### Calculated formation energy and volume per atom, crystals that contain indium

This data set holds 6 crystals that contain indium with their formation energy and volume per atom, all calculated with r2SCAN using the unnamed code. Whether every crystal in this data set can be made was not shown by these calculations. Some are known only on paper.

| crystal | formation energy (eV/atom) | volume per atom (Å³) |
|---|---|---|
| ScAlIn2O4 (P-3m1) | -2.50 | 13.02 |
| ScGa2InSe6 (Imm2) | -0.85 | 25.19 |
| Al2In3As5 (I-4m2) | -0.47 | 26.10 |
| Ba4Mg2In2Si3Ge (Fmm2) | -0.46 | 31.03 |
| AlGa2InAsN3 (Cm) | -0.38 | 16.20 |
| AlIn3P2N2 (Imm2) | -0.24 | 19.11 |

The formation energy ranged from -2.50 eV/atom for ScAlIn2O4 to -0.24 eV/atom for AlIn3P2N2. No clear connection between the volume per atom and the formation energy appeared in these data.